# Maximum shift of a host atom and outward shift of the neighbours for a set of point defects in crystals that contain fluorine

The following table presents calculated values of the maximum shift of a host atom and outward shift of the neighbours for 13 point defects in crystals that contain fluorine. The calculations were performed in SevenNet 0.13.0 with SevenNet-0+D3(BJ).

```
crystal     crystal structure                                      defect  max. shift of a host atom (Å)  mean outward shift of neighbours (Å)
RbBe2BO3F2                R32                 F vacancy, cell of 35 atoms                            0.5                                  0.47
SrZnSbF                P4/nmm                Sb vacancy, cell of 31 atoms                            0.4                                 −0.36
CsKF2                  P4/mmm                 K vacancy, cell of 31 atoms                            0.3                                  0.30
SbOF                     Pnma                 F vacancy, cell of 23 atoms                            0.3                                 −0.30
Li2MnF6              P4_2/mnm   F vacancy (site 2 of 2), cell of 35 atoms                            0.3                                  0.18
SrCaF4                   R-3m  F vacancy (10-fold site), cell of 23 atoms                            0.2                                 −0.06
CaF2                 fluorite                Ca vacancy, cell of 23 atoms                            0.2                                  0.19
VF2                  P4_2/mnm                 V vacancy, cell of 23 atoms                            0.2                                  0.15
CsF                 rock salt                Cs vacancy, cell of 31 atoms                            0.2                                  0.16
NaF                 rock salt                Na vacancy, cell of 31 atoms                            0.1                                  0.13
Cs2MnF6                 Fm-3m                Cs vacancy, cell of 35 atoms                            0.1                                  0.11
NaTeH6O6F                  R3   H vacancy (site 1 of 2), cell of 29 atoms                            0.1                                 −0.03
LaOF                   P4/nmm                 O vacancy, cell of 23 atoms                            0.1                                  0.04
```

Within this table, the outward shift of the neighbours and the maximum shift of a host atom show no clear relation to each other.